Formation energy and volume per atom of crystals of space group Fmm2 that contain sulfur, calculated values

This brief covers 17 crystals of space group Fmm2 that contain sulfur. Their formation energy and volume per atom, as listed in the table, were calculated with r2SCAN in VASP 6.6.1.

```
crystal       formation energy (eV/atom)  volume per atom (Å³)
Mg2Ge2SeC2S                        −0.10                  17.4
ZnAu2GeSe2S2                       −0.25                  22.8
CdCu2SnSe2S2                       −0.49                  22.8
ZnAg2GeSe2S2                       −0.41                  23.1
Cu2HgGeTe2S2                       −0.22                  24.2
Pb2SeS3                            −0.41                  24.7
Rb2Pt3Se2S2                        −0.83                  26.6
Tl4SeS3                            −0.34                  27.4
Au2HgSnTe2S2                       −0.10                  28.6
In4TeSeS2                          −0.50                  28.8
In4TeSe2S                          −0.51                  29.1
Pb4TeSeS2                          −0.58                  30.2
Na2HgSnTe2S2                       −0.63                  32.4
Cs2Sr8Si3S5                        −1.12                  33.2
Cs4Si3S3                           −0.63                  35.8
Cs4Ge3S3                           −0.67                  36.9
K2HgSnTe2S2                        −0.65                  37.6
```

The largest volume per atom in the table belongs to K2HgSnTe2S2 (37.6 Å³). The smallest belongs to Mg2Ge2SeC2S (17.4 Å³). Crystals with a larger volume per atom tend to have a lower formation energy. The tendency does not hold for Au2HgSnTe2S2 and CdCu2SnSe2S2. Although Au2HgSnTe2S2 has a larger volume per atom (28.6 Å³, against 22.8 Å³ for CdCu2SnSe2S2), its formation energy of −0.10 eV/atom is higher than the −0.49 eV/atom of CdCu2SnSe2S2. A close agreement in volume per atom between Au2HgSnTe2S2 (28.6 Å³) and In4TeSe2S (29.1 Å³) is not reflected in their formation energy, which is −0.10 eV/atom for Au2HgSnTe2S2 and −0.51 eV/atom for In4TeSe2S. For the 3 crystals that contain caesium, the volume per atom averages 35.3 Å³. The remaining crystals average 26.8 Å³.